Mean nearest-neighbour distance and bulk modulus of crystals of four elements

Calculations with PBEsol in VASP provide the mean nearest-neighbour distance and bulk modulus of the 10 crystals of four elements compiled below.

```
crystal	structure	mean nearest-neighbour distance (Å)	bulk modulus (GPa)
Ba2BrClF2	P2_1/m	2.8284	45.53
GaInBiAs	P-4m2	2.6285	47.59
CaMg2SbN	P4/mmm	2.4099	73.41
In4As2PN	Cm	2.3842	67.03
Ba2TaBiO6	Fm-3m	2.2292	138.99
Sr2HfTiO6	Fm-3m	2.1331	180.87
Ba2TiSnO6	Amm2	2.1250	133.92
Ca2ZnWO6	Fm-3m	2.0888	157.53
Li2ZnGeO4	C2/m	1.9693	119.80
TiMoN2O2	C2/m	1.8464	184.92
```

The bulk modulus of TiMoN2O2, 184.92 GPa, is the highest bulk modulus in the set. At the other end lies Ba2BrClF2, with 45.53 GPa. The data show a tendency for the bulk modulus to be lower in crystals whose mean nearest-neighbour distance is larger. Comparing Sr2HfTiO6 with Li2ZnGeO4 gives a counterexample. The mean nearest-neighbour distance of Sr2HfTiO6 (2.1331 Å) exceeds that of Li2ZnGeO4 (1.9693 Å), while the bulk modulus of Sr2HfTiO6 (180.87 GPa) is higher than that of Li2ZnGeO4 (119.80 GPa). Separating the 6 crystals that contain oxygen from the others gives mean bulk modulus values of 152.67 GPa and 58.39 GPa, respectively.